We calculated the layer spacing and energy above the bulk of 15 sheets that contain sulfur with PET-MAD-S 1.6+D3(BJ), using UPET. The results are shown in the table below.

| crystal | form | layer spacing (Å) | energy above the bulk (J/m²) |
|---|---|---|---|
| GeS2 | 4 layers | 5.539 | 0.31 |
| SnS2 | 3 layers | 5.947 | 0.31 |
| HfSeS | 5 layers | 5.998 | 0.35 |
| Sn4Se5S3 | 3 layers | 6.100 | 0.31 |
| W2MoS6 | 2 layers | 6.139 | 0.53 |
| W4TeS7 | 2 layers | 6.443 | 0.46 |
| Mo2Se3S | 2 layers | 6.508 | 0.45 |
| WMoTeS3 | 2 layers | 6.516 | 0.53 |
| WTeS | 3 layers | 6.641 | 0.51 |
| WMoTe2S2 | 2 layers | 6.644 | 0.53 |
| Mo2TeS3 | 2 layers | 7.019 | 0.49 |
| GaTlS2 | 4 layers | 7.881 | 0.34 |
| SiPbCS | 2 layers | 7.997 | 0.29 |
| Hf2Se3S3 | 2 layers | 9.105 | 0.34 |
| Sb2Te2S | 2 layers | 9.951 | 0.42 |

In this table, the energy above the bulk and the layer spacing do not seem to be related in any clear way. We can split the table into two groups. The 5 crystals that contain tungsten have an average energy above the bulk of 0.51 J/m², and the other crystals average 0.36 J/m².